# Crystals of space group P3: minimum direct gaps

PBE calculations in GPAW supply the minimum direct gaps for the 6 crystals of space group P3 of this table. The geometries used here had been relaxed with r2SCAN. No calculation is needed for the mean atomic mass, which the formula fixes.

| crystal | mean atomic mass (u) | minimum direct gap (eV) |
|---|---|---|
| Si3CO8 | 18.69 | 6.39 |
| Ba2SrSi6N2O12 | 32.64 | 5.05 |
| TiSi3O8 | 21.68 | 4.23 |
| Si3SnO8 | 27.58 | 3.64 |
| Zn6Te4SeS | 84.48 | 0.78 |
| Cd6Te4SeS | 107.99 | 0.41 |

A higher mean atomic mass mostly goes with a smaller minimum direct gap. Ba2SrSi6N2O12 runs against this: its mean atomic mass is higher than that of TiSi3O8 (32.64 u against 21.68 u), yet its minimum direct gap is larger (5.05 eV against 4.23 eV). Of the crystals listed, Si3CO8 has the largest minimum direct gap, at 6.39 eV, and Cd6Te4SeS the smallest, at 0.41 eV.

These calculations say nothing about whether every crystal listed can be made, and some are known only on paper.